Crystals that contain oxygen: volume per atom, electronic permittivity and band gap

The table below lists the volume per atom, electronic permittivity and band gap of 9 crystals that contain oxygen. All values were calculated with PBEsol+U in the unnamed plane-wave code.

```
crystal	volume per atom (Å³)	electronic relative permittivity	band gap (eV)
CuScO2 (P6_3/mmc)	12.61	5.3	3.1
ScAuO2 (P6_3/mmc)	13.54	7.7	1.9
MgZnO2 (R-3m)	9.54	4.0	2.8
LiScO2 (P6_3/mmc)	12.33	3.8	3.8
GeO2 (rutile)	9.43	4.5	1.6
SiO2 (rutile)	7.85	3.5	5.4
ScAuO2 (R-3m)	13.54	7.7	1.8
TiO2 (rutile)	10.47	6.8	2.3
LiScO2 (R-3m)	12.33	3.8	3.8
```

The electronic permittivity and the band gap tend to move in opposite directions here: a higher electronic permittivity usually comes with a smaller band gap. The trend does not hold for ScAuO2 (P6_3/mmc) and GeO2. The electronic permittivity is 7.7 for ScAuO2 (P6_3/mmc) and 4.5 for GeO2, while the band gap is 1.9 eV and 1.6 eV respectively, so the band gap of ScAuO2 (P6_3/mmc) is larger.